**Results for crystals of space group P4/mmm that contain oxygen: lattice parameter c, band gap and mean nearest-neighbour distance**

The values in this table were calculated, not taken from elsewhere: lattice parameter c, band gap and mean nearest-neighbour distance for 6 crystals of space group P4/mmm that contain oxygen, from vdW-DF-cx runs in VASP.

\begin{tabular}{lrrr}
\hline
crystal & c (Å) & band gap (eV) & mean nearest-neighbour distance (Å) \\
\hline
TaInPb2O6 & 8.28 & 1.466 & 2.157 \\
TaInSn2O6 & 8.25 & 1.489 & 2.148 \\
Ca2TaInO6 & 8.20 & 1.055 & 2.124 \\
TaInGe2O6 & 8.16 & 0.720 & 2.119 \\
SrCaTi2O6 & 7.76 & 1.839 & 2.093 \\
VGaPb2O6 & 7.78 & 0.000 & 2.047 \\
\hline
\end{tabular}

The smallest lattice parameter c belonged to SrCaTi2O6 (7.76 Å) and the largest lattice parameter c to TaInPb2O6 (8.28 Å). Crystals with a larger lattice parameter c mostly had a larger mean nearest-neighbour distance as well. VGaPb2O6 and SrCaTi2O6 did not fit this. The lattice parameter c of VGaPb2O6 was larger (7.78 Å against 7.76 Å), but its mean nearest-neighbour distance was smaller, 2.047 Å against 2.093 Å. With only one element replaced by the next one down its group, the lattice parameter c went up each time (TaInGe2O6 8.16 Å, TaInSn2O6 8.25 Å, TaInPb2O6 8.28 Å).